This brief covers 9 crystals of space group C2/m. Their densities of states near the Fermi level were calculated with PBEsol, run in CP2K. The crystal structures had been relaxed beforehand with r2SCAN. The mean atomic mass is not a calculated result but follows from the formula.

| crystal | DOS within 0.2 eV of the Fermi level (states/eV per atom) | mean atomic mass (u) |
|---|---|---|
| W5Mo | 0.5 | 169.2 |
| Ta6Nb | 1.4 | 168.4 |
| NbW4Mo | 0.4 | 154.0 |
| Ta4NbMo | 1.0 | 152.1 |
| NbW2Mo3 | 0.5 | 124.7 |
| Hf4CN3 | 0.3 | 96.0 |
| HfTiMo2Si4 | 0.3 | 66.3 |
| Ti2WMoC4 | 0.3 | 52.9 |
| TiAl6W | 0.2 | 49.2 |

The density of states near the Fermi level and the mean atomic mass broadly move together: crystals with a higher density of states near the Fermi level generally have a higher mean atomic mass. For Ta4NbMo and W5Mo the order is different: Ta4NbMo has the higher density of states near the Fermi level (1.0 states/eV per atom versus 0.5 states/eV per atom), while its mean atomic mass (152.1 u) is lower than that of W5Mo (169.2 u). Ta6Nb has the highest density of states near the Fermi level (1.4 states/eV per atom), while TiAl6W has the lowest density of states near the Fermi level (0.2 states/eV per atom).